## Calculated mean nearest-neighbour distance, density of states near the Fermi level and surface energy of films with (111) faces

The table lists the mean nearest-neighbour distance, density of states near the Fermi level and surface energy of 17 films with (111) faces. All values come from calculations with PBEsol in GPAW.

| crystal | crystal structure | film | mean nearest-neighbour distance (Å) | DOS within 0.2 eV of the Fermi level (states/eV per atom) | surface energy (J/m²) |
|---|---|---|---|---|---|
| GaFe3(111) | Cu3Au type | 4.2 Å | 2.4299 | 1.208 | 2.141 |
| Cu(111) | fcc | 8.3 Å | 2.5051 | 0.333 | 1.603 |
| TaRu3(111) | Cu3Au type | 4.5 Å | 2.5587 | 1.191 | 2.597 |
| Nb(111) | bcc | 4.8 Å | 2.5599 | 0.913 | 2.670 |
| Cu3Ag(111) | Cu3Au type | 8.6 Å | 2.5663 | 0.268 | 1.352 |
| Cu3Au(111) | Cu3Au type | 4.3 Å | 2.5705 | 0.315 | 1.358 |
| Ta(111) | bcc | 4.7 Å | 2.5969 | 0.977 | 3.021 |
| W(111) | bcc | 6.4 Å | 2.6181 | 0.927 | 4.047 |
| Rh(111) | fcc | 10.9 Å | 2.6552 | 1.549 | 2.377 |
| TiZn3(111) | Cu3Au type | 13.4 Å | 2.6581 | 0.772 | 1.619 |
| Al3Rh(111) | Cu3Au type | 4.4 Å | 2.6821 | 0.357 | 1.018 |
| MgPd3(111) | Cu3Au type | 4.5 Å | 2.7313 | 0.967 | 1.509 |
| Ag(111) | fcc | 18.7 Å | 2.8519 | 0.278 | 0.999 |
| YGa3(111) | Cu3Au type | 9.7 Å | 2.9096 | 0.386 | 1.081 |
| Sc3In(111) | Cu3Au type | 5.2 Å | 3.0841 | 1.704 | 1.279 |
| Sn(111) | fcc | 16.4 Å | 3.2741 | 0.566 | 0.397 |
| SrBi3(111) | Cu3Au type | 5.8 Å | 3.3313 | 0.630 | 0.462 |

SrBi3(111) shows the largest mean nearest-neighbour distance in the table, at 3.3313 Å, while GaFe3(111) shows the smallest mean nearest-neighbour distance, at 2.4299 Å. In most pairs of crystals, the one with the larger mean nearest-neighbour distance has the lower surface energy. Against the trend, the surface energy of W(111) is higher than that of Cu(111), 4.047 J/m² against 1.603 J/m², although its mean nearest-neighbour distance is larger, 2.6181 Å against 2.5051 Å. Compare Cu3Au(111) and Ta(111). Their mean nearest-neighbour distances almost agree, 2.5705 Å against 2.5969 Å, but their surface energies differ clearly, 1.358 J/m² against 3.021 J/m².